Calculated surface energy, work function and mean nearest-neighbour distance of films with (001) faces that contain silicon

Below are calculated values for 11 films with (001) faces that contain silicon. The table gives the surface energy, work function and mean nearest-neighbour distance, computed with r2SCAN in VASP 6.6.1.

```
crystal        crystal structure    film  surface energy (J/m²)  work function (eV)  mean nearest-neighbour distance (Å)
OsSi(001)                  P2_13   7.2 Å                   2.77                4.90                               2.3894
TiSi(001)                   Pnma   5.0 Å                   2.53                4.33                               2.4588
HfSi(001)                   Pnma  10.4 Å                   2.49                4.08                               2.5491
HfTa2Si6(001)               C222   6.6 Å                   2.47                4.11                               2.5661
HfMo2Si6(001)               C222  19.5 Å                   2.12                4.16                               2.5334
CoSi(001)                  P2_13  11.0 Å                   2.11                4.56                               2.2910
NiSi(001)                   Pnma   8.3 Å                   2.04                4.46                               2.2543
FeSi(001)                  P2_13   4.4 Å                   1.97                4.34                               2.3203
TiIrSi2(001)              P2_1/m  18.1 Å                   1.87                4.99                               2.4208
LaSi(001)                   Pnma  12.0 Å                   1.14                3.15                               2.7790
SrSi2(001)                P4_332   6.6 Å                   0.92                3.41                               2.6270
```

In general, a larger mean nearest-neighbour distance goes with a smaller work function. Compare TiIrSi2(001) with NiSi(001). The mean nearest-neighbour distance is 2.4208 Å for TiIrSi2(001) and 2.2543 Å for NiSi(001). The work function is 4.99 eV for TiIrSi2(001) and 4.46 eV for NiSi(001), so it is larger for the crystal with the larger mean nearest-neighbour distance. The largest work function belongs to TiIrSi2(001), at 4.99 eV. The smallest belongs to LaSi(001), at 3.15 eV.